The table below holds mean nearest-neighbour distance and Fermi velocity for 13 crystals of space group Cmmm that contain molybdenum. All values were calculated with LDA using SIESTA.

\begin{tabular}{lrr}
\hline
crystal & mean nearest-neighbour distance (Å) & mean Fermi velocity (×10⁵ m/s) \\
\hline
NbMo3 & 2.693 & 7.31 \\
AlCo2Mo & 2.509 & 2.76 \\
TaMo3 & 2.694 & 7.34 \\
AlMo & 2.660 & 6.40 \\
TaCo2Mo & 2.601 & 4.05 \\
HfMo2N & 2.114 & 3.62 \\
TiCo2Mo & 2.553 & 3.45 \\
TiMo3 & 2.678 & 4.69 \\
AgMo & 2.624 & 5.79 \\
NbCo2Mo & 2.603 & 4.09 \\
Co2WMo & 2.585 & 4.90 \\
TaMo & 2.721 & 7.39 \\
WMo & 2.704 & 7.95 \\
\hline
\end{tabular}

TaMo has the largest mean nearest-neighbour distance in the table, 2.721 Å. HfMo2N has the smallest, 2.114 Å. In most rows a larger mean nearest-neighbour distance goes with a higher Fermi velocity. TiMo3 and AgMo go against the trend. Mean nearest-neighbour distance: 2.678 Å and 2.624 Å. Fermi velocity: 4.69 ×10⁵ m/s and 5.79 ×10⁵ m/s, so the Fermi velocity of TiMo3 is lower. Mean nearest-neighbour distance is almost the same for NbMo3 and TiMo3, 2.693 Å and 2.678 Å. Fermi velocity differs clearly: 7.31 ×10⁵ m/s and 4.69 ×10⁵ m/s.